Crystals that contain lead and their calculated formation energy and linear thermal expansion coefficient at 300 K

For 16 crystals that contain lead we calculated the formation energy and linear thermal expansion coefficient at 300 K with PBEsol in Quantum ESPRESSO, and the table collects the results.

| crystal | structure | formation energy (eV/atom) | linear thermal expansion at 300 K (×10⁻⁶/K) |
|---|---|---|---|
| Mg3PbB | Pm-3m | 0.1768 | 16.2 |
| NaPb3 | Cu3Au type | -0.1314 | 23.5 |
| Sn3PbTe4 | Pm-3m | -0.3075 | 19.2 |
| Pd3Pb | Cu3Au type | -0.3104 | 12.9 |
| Sn3PbSe4 | Pm-3m | -0.4594 | 23.2 |
| YAuPb | half-Heusler | -0.7358 | 11.5 |
| Sc3PbC | Pm-3m | -0.7586 | 8.6 |
| YPb3S4 | Pm-3m | -0.8586 | 19.3 |
| PbAs2O6 | P-31m | -1.3074 | 7.2 |
| Sr3PbO | Pm-3m | -1.5310 | 16.3 |
| Ca3PbO | Pm-3m | -1.6430 | 15.6 |
| Y3PbS4 | Pm-3m | -1.6578 | 13.9 |
| PbBrF | P4/nmm | -1.7422 | 30.1 |
| MoPbO4 | I4_1/a | -1.8693 | 15.8 |
| Si2SnPbO8 | Cmmm | -1.8953 | 5.2 |
| CdPb3F8 | Pm-3m | -2.2979 | 25.1 |

Knowing the formation energy of a crystal here doesn't let you guess its linear thermal expansion coefficient at 300 K. There is no clear pattern between them. Group the crystals into those that contain oxygen, 5 of them, and the others. The mean linear thermal expansion coefficient at 300 K is 12.0 ×10⁻⁶/K for the first group and 18.5 ×10⁻⁶/K for the second. Take MoPbO4 and Si2SnPbO8, with formation energy values of -1.8693 eV/atom and -1.8953 eV/atom. Those are nearly the same, but the linear thermal expansion coefficient at 300 K comes out as 15.8 ×10⁻⁶/K for MoPbO4 and 5.2 ×10⁻⁶/K for Si2SnPbO8. The linear thermal expansion coefficient at 300 K is largest for PbBrF (30.1 ×10⁻⁶/K) and smallest for Si2SnPbO8 (5.2 ×10⁻⁶/K).